The table lists surface energy and work function for 13 films with (001) faces that contain carbon. I calculated every value with PBEsol, running Quantum ESPRESSO.

| crystal | crystal structure | film | surface energy (J/m²) | work function (eV) |
|---|---|---|---|---|
| ZrNb2CN2(001) | I4/mmm | 20.0 Å | 1.25 | 3.02 |
| Zr2TaC2N(001) | I4/mmm | 6.8 Å | 1.82 | 3.15 |
| Ti2NbCN2(001) | Immm | 18.3 Å | 2.72 | 3.31 |
| HfNb2CN2(001) | Immm | 14.1 Å | 2.30 | 3.36 |
| Hf2TiC3(001) | Immm | 9.6 Å | 3.80 | 3.36 |
| Nb3CN2(001) | Immm | 4.7 Å | 2.27 | 3.68 |
| Ta2C(001) | Pbcn | 8.1 Å | 3.98 | 3.71 |
| Nb2CrCN2(001) | Immm | 4.6 Å | 2.31 | 3.76 |
| NbC(001) | rock salt | 13.3 Å | 1.65 | 3.80 |
| ZrC(001) | rock salt | 14.0 Å | 1.82 | 4.05 |
| Ta2VC3(001) | Immm | 18.5 Å | 3.83 | 4.15 |
| SnC(001) | rock salt | 7.1 Å | 0.87 | 4.40 |
| Ti2Ta2Nb2C3(001) | C2/m | 7.2 Å | 2.69 | 4.58 |

Between the surface energy and the work function there is no clear connection in these results. On average, the work function is 3.38 eV for the 6 crystals that contain nitrogen and 4.01 eV for the others.